Using PBEsol in the unnamed plane-wave code, we calculated the bulk modulus and formation energy of 10 crystals that contain indium, and the results are listed below. These results do not show which of the crystals can be made, and some of them have only ever existed on paper.

```
crystal             bulk modulus (GPa)  formation energy (eV/atom)
Be2InCuS4 (I-42m)                 86.5                       -0.77
In4TeS3 (Pm)                      31.8                       -0.44
InAuPdSn (P3m1)                  105.5                       -0.37
Al3GaInBP6 (Cm)                   88.2                       -0.33
AlIn3N4 (P3m1)                   147.8                       -0.28
In7Au4Sn (P-43m)                  70.6                       -0.24
In5As4P (I-4)                     57.8                       -0.20
In2AgBiSe2 (I-4m2)                45.8                       -0.17
Ga3In2As3N2 (C2)                  90.0                       -0.17
AlIn (R-3m)                       55.0                        0.17
```

There is no obvious link between formation energy and bulk modulus among these crystals. For formation energy, the extremes are AlIn (0.17 eV/atom), with the highest value, and Be2InCuS4 (-0.77 eV/atom), with the lowest value.